# Crystals of space group Pmmn: minimum direct gap and mean nearest-neighbour distance

The table below lists the calculated minimum direct gap and mean nearest-neighbour distance of 8 crystals of space group Pmmn, obtained with PBEsol in VASP. Unlike the other columns, the mean atomic mass comes from the chemical formula, not from the calculations.

```
crystal   minimum direct gap (eV)  mean atomic mass (u)  mean nearest-neighbour distance (Å)
LiTa3O8                     3.052                 56.48                                 1.87
MgSnO2                      1.661                 43.75                                 2.15
CaZnO2                      2.869                 34.36                                 2.17
ZnPbS2                      1.064                 84.17                                 2.55
HfSnS4                      0.814                 70.91                                 2.47
Ta3AgO8                     1.471                 64.89                                 1.91
Sr2CaWO6                    2.877                 49.52                                 2.07
Nb2S5                       0.783                 49.44                                 2.25
```

Reading down the column, LiTa3O8 has the largest minimum direct gap, 3.052 eV, and Nb2S5 the smallest, 0.783 eV. Minimum direct gap and mean nearest-neighbour distance tend to move in opposite directions here, a larger minimum direct gap mostly coming with a smaller mean nearest-neighbour distance.

CaZnO2 runs against this trend. Its minimum direct gap is larger than that of Ta3AgO8 (2.869 eV against 1.471 eV), yet its mean nearest-neighbour distance is larger (2.17 Å against 1.91 Å). ZnPbS2 and Nb2S5 do not follow the tendency either. Here ZnPbS2 has the larger minimum direct gap, at 1.064 eV against 0.783 eV for Nb2S5, while its mean nearest-neighbour distance is larger, with 2.55 Å against 2.25 Å. Among the crystals, 3 contain sulfur. Their mean minimum direct gap is 0.887 eV, while that of the others is 2.386 eV.